The following table holds results for 14 crystals of space group P4/mmm that contain selenium, namely their volume per atom and density. These were computed with rev-vdW-DF2 in VASP.

| crystal | volume per atom (Å³) | density (g/cm³) |
|---|---|---|
| Cd2TeSe | 25.7 | 6.96 |
| Ge2SeS | 21.2 | 5.02 |
| Pb4SeS3 | 27.2 | 7.65 |
| GeSnSe2 | 24.9 | 5.83 |
| Pb2SeS | 28.0 | 7.80 |
| Pb2TeSe | 32.1 | 8.03 |
| Cd4TeSe3 | 24.5 | 6.90 |
| Sn2TeSe | 30.0 | 6.15 |
| Cd2SeS | 21.8 | 6.39 |
| Cd4Se3S | 22.5 | 6.63 |
| In2TeSe | 26.4 | 6.86 |
| Cd4SeS3 | 21.1 | 6.14 |
| Ge2TeSe | 24.7 | 5.91 |
| Pb4Se3S | 28.7 | 7.95 |

- Across most of the table, the crystals with a higher density are also the ones with a larger volume per atom.
- One exception is Cd2TeSe compared with Sn2TeSe: its density is higher, 6.96 g/cm³ against 6.15 g/cm³, but its volume per atom of 25.7 Å³ is smaller than the 30.0 Å³ of Sn2TeSe.
- The relation used here is that density equals the mean atomic mass divided by the volume per atom. When mass is given in u and volume in Å³, a factor of 1.6605 converts this to g/cm³.
- Looking at the volume per atom column, Pb2TeSe comes out on top with 32.1 Å³ and Cd4SeS3 at the bottom with 21.1 Å³.